### A table of crystals of space group Pna2_1 and their shear modulus and formation energy

We calculated the shear modulus and formation energy of 6 crystals of space group Pna2_1. The method was MACE-MPA-0, and the program was MACE 0.3.16. The results fill the table below.

```
crystal  shear modulus (GPa)  formation energy (eV/atom)
ScInO3                  73.9                      −2.651
TiZnO3                  65.6                      −2.472
ZnHgSe2                 17.6                      −0.461
MgSiAs2                 23.5                      −0.308
ZnP2                    32.4                      −0.264
WMoC                   128.0                      −0.110
```

WMoC has the highest formation energy in the table, at −0.110 eV/atom. ScInO3 has the lowest, at −2.651 eV/atom. The shear modulus and the formation energy vary here without a clear connection.